### Table of band gaps for crystals of space group P2/m that contain oxygen

Below are 6 crystals of space group P2/m that contain oxygen with their band gaps. The values come from calculations with LDA, run in Quantum ESPRESSO. The structures were relaxed with PBEsol before these calculations. The mean atomic mass was not calculated with the other values. It is taken from the formula.

| crystal | mean atomic mass (u) | band gap (eV) |
|---|---|---|
| V3WO8 | 39 | 0.000 |
| Li2FeCoO4 | 24 | 0.000 |
| V3MoO8 | 31 | 0.000 |
| HfTi3O8 | 38 | 1.961 |
| Mg4ZrSnO8 | 31 | 3.468 |
| Mg4HfSnO8 | 37 | 3.489 |

No clear link between band gap and mean atomic mass appears in these data.